In the following table you will find 8 crystals of space group C2/m together with their mean nearest-neighbour distance, formation energy and net spin moment per atom. All of these numbers were calculated with rVV10 in the unnamed code.

```
crystal     mean nearest-neighbour distance (Å)  formation energy (eV/atom)  net moment per atom (μB)
VNi3Te8                                   2.633                     -0.1652                      0.15
VCr2Te4Se2                                2.602                     -0.2788                      0.65
Pt2MoS6                                   2.436                     -0.4417                      0.20
VPtSe2S2                                  2.458                     -0.5193                      0.19
VPt2S6                                    2.418                     -0.5602                      0.11
ZrHfV2Se8                                 2.596                     -0.9155                      0.19
Zr2MoSe6                                  2.664                     -0.9466                      0.16
HfVS4                                     2.449                     -1.2739                      0.17
```

I find the highest formation energy for VNi3Te8, -0.1652 eV/atom, and the lowest for HfVS4, -1.2739 eV/atom. If I sort the crystals by net spin moment per atom, the formation energies show no clear pattern along the list.